Table of gap between filled and empty levels and substitution energy for sulfur-doped crystals

For each of 15 sulfur-doped crystals, the table gives gap between filled and empty levels and substitution energy. The values come from calculations with HSE06, carried out in the unnamed plane-wave code.

| crystal | crystal structure | defect | gap between filled and empty levels (eV) | substitution energy (eV) |
|---|---|---|---|---|
| MgAl2O4 | Cmcm | S-doped, cell of 70 atoms | 5.513 | 5.99 |
| Ca2Ta2O7 | Fd-3m | S-doped, cell of 44 atoms | 3.217 | 4.61 |
| MgWO4 | P2/c | S-doped, cell of 24 atoms | 3.481 | 4.31 |
| NbGaO4 | C2/m | S-doped, cell of 36 atoms | 3.827 | 4.15 |
| Ta2O5 | Cmmm | S-doped, cell of 42 atoms | 2.785 | 4.15 |
| ScVO4 | I4_1/amd | S-doped, cell of 36 atoms | 3.203 | 4.07 |
| LaVO4 | P2_1/c | S-doped, cell of 24 atoms | 4.080 | 3.34 |
| BaWO4 | I4_1/a | S-doped, cell of 24 atoms | 4.749 | 2.99 |
| InCuO2 | R-3m | S-doped, cell of 28 atoms | 1.746 | 2.25 |
| In3AgP2Te2 | P-4m2 | S-doped, cell of 32 atoms | 0.000 | 0.34 |
| PbSe2 | I4/mcm | S-doped, cell of 24 atoms | 0.272 | 0.12 |
| GeSe2 | I-42d | S-doped, cell of 48 atoms | 2.671 | -0.08 |
| CdTe | wurtzite | S-doped, cell of 36 atoms | 1.496 | -0.15 |
| Al2CuAgTe4 | I-4 | S-doped, cell of 32 atoms | 2.070 | -0.54 |
| BeTe | zinc blende | S-doped, cell of 54 atoms | 2.726 | -0.74 |

The largest gap between filled and empty levels in the table belongs to S-doped MgAl2O4 (5.513 eV), the smallest gap between filled and empty levels to S-doped In3AgP2Te2 (0.000 eV). The table shows a tendency for the substitution energy to be higher in crystals whose gap between filled and empty levels is larger. The tendency does not hold in every case. Compare S-doped BeTe and S-doped In3AgP2Te2: the former has the larger gap between filled and empty levels (2.726 eV against 0.000 eV), but its substitution energy is lower (-0.74 eV against 0.34 eV). For the 9 entries that contain oxygen, the mean gap between filled and empty levels is 3.622 eV, compared with 1.539 eV for all other entries. The energies listed are for neutral defects, with the pure elements as the reservoir for exchanged atoms.